# Crystals of three elements: estimated Vickers hardness and Poisson's ratio

This table holds calculated estimated Vickers hardness and Poisson's ratio for 13 crystals of three elements. The method was PBEsol, and the program was Quantum ESPRESSO.

```
crystal   structure  estimated Vickers hardness (GPa)  Poisson's ratio
Ga3InSb4      P-4m2                               3.9           0.2720
SiGe2Sn3       P3m1                               4.1           0.2807
GaIn2As3      I-4m2                               4.5           0.2845
Al2SbAs        P3m1                               4.9           0.2747
AlIn3P4       P-43m                               5.3           0.2906
Al2AsP       Pmn2_1                               6.2           0.2778
InBP2           R3m                               6.4           0.2875
Al4AsP3       P-43m                               6.7           0.2734
GaIn3N4       P-43m                               9.3           0.3146
GaInN2         P3m1                              10.7           0.3017
Ga2InN3        P3m1                              11.9           0.2932
Si4GeC3       P-43m                              16.1           0.2301
GaBN2         P-4m2                              26.9           0.2248
```

At the ends of the Poisson's ratio range stand GaBN2, with 0.2248, and GaIn3N4, with 0.3146. Knowing the Poisson's ratio of a crystal here says little about its estimated Vickers hardness. For the 7 crystals that contain indium, the Poisson's ratio averages 0.2920. The remaining crystals average 0.2602.